**Minimum direct gaps computed for crystals that contain potassium**

18 crystals that contain potassium were calculated with HSE06@PBE in GPAW. The table gives their minimum direct gaps. The calculations used structures previously relaxed with PBE. Mean atomic mass comes from the formula, not from the calculations.

| crystal | minimum direct gap (eV) | mean atomic mass (u) |
|---|---|---|
| KSbO2 (R-3m) | 2.512 | 48.21 |
| KNbF6 (P4_2/mcm) | 8.119 | 30.75 |
| KLuS2 (R-3m) | 4.346 | 69.55 |
| KCaCO3F (P-6m2) | 6.104 | 22.60 |
| K2PdC2 (P-3m1) | 2.391 | 41.73 |
| K4SnO4 (P-1) | 3.963 | 37.68 |
| KLaSn2O6 (Amm2) | 3.240 | 51.14 |
| KLaZr2O6 (Pmma) | 5.343 | 45.64 |
| K2NbSbO6 (Fm-3m) | 3.915 | 38.89 |
| KSbS2 (C2/c) | 2.396 | 56.24 |
| KNa2AuO2 (Pnnm) | 3.557 | 52.34 |
| K2SnBr6 (P4/mnc) | 2.575 | 75.15 |
| KBe2BH2O3 (R32) | 6.317 | 13.11 |
| K4I2O (I4/mmm) | 2.717 | 60.88 |
| RbK3F4 (Cmmm) | 7.881 | 34.84 |
| KSb (P2_1/c) | 1.058 | 80.43 |
| KCl (P6_3/mmc) | 5.971 | 37.27 |
| K2Na3Ag3Se4 (Cm) | 1.793 | 65.56 |

The mean atomic mass and the minimum direct gap tend to move in opposite directions across the table. KLuS2 and K2PdC2 go against this: KLuS2 has the higher mean atomic mass (69.55 u against 41.73 u), yet its minimum direct gap is larger, 4.346 eV against 2.391 eV.